For 11 crystals that contain oxygen, the electronic permittivity and Poisson's ratio given below were obtained from r2SCAN calculations carried out in the unnamed plane-wave code.

| crystal | structure | electronic relative permittivity | Poisson's ratio |
|---|---|---|---|
| CaTiO3 | cubic perovskite | 5.580 | 0.2507 |
| HfTiO4 | I4_1md | 5.571 | 0.2925 |
| TiGeO4 | Cmmm | 5.380 | 0.2660 |
| AlCuO2 | P6_3/mmc | 5.252 | 0.2971 |
| Ca2ScBiO6 | R-3 | 4.367 | 0.2715 |
| K2TaSbO6 | Fm-3m | 4.183 | 0.2210 |
| Al2GaInO6 | R3 | 3.675 | 0.2902 |
| Mg3ZnO4 | Pm-3m | 3.434 | 0.2211 |
| BaWO4 | I4_1/a | 3.267 | 0.3181 |
| Al3InO6 | R-3 | 3.254 | 0.2531 |
| KClO3 | R3m | 2.370 | 0.2456 |

No crystal in the table exceeds the electronic permittivity of CaTiO3 (5.580), and none falls below that of KClO3 (2.370). The Poisson's ratio shows no systematic dependence on the electronic permittivity for these crystals. For the crystals that contain titanium, 3 in number, the electronic permittivity averages 5.510. The others average 3.725. BaWO4 and Al3InO6 have nearly the same electronic permittivity (3.267 and 3.254) but clearly different Poisson's ratios (0.3181 and 0.2531).

Calculations such as these cannot establish that every crystal listed can be made. Some of them exist only on paper.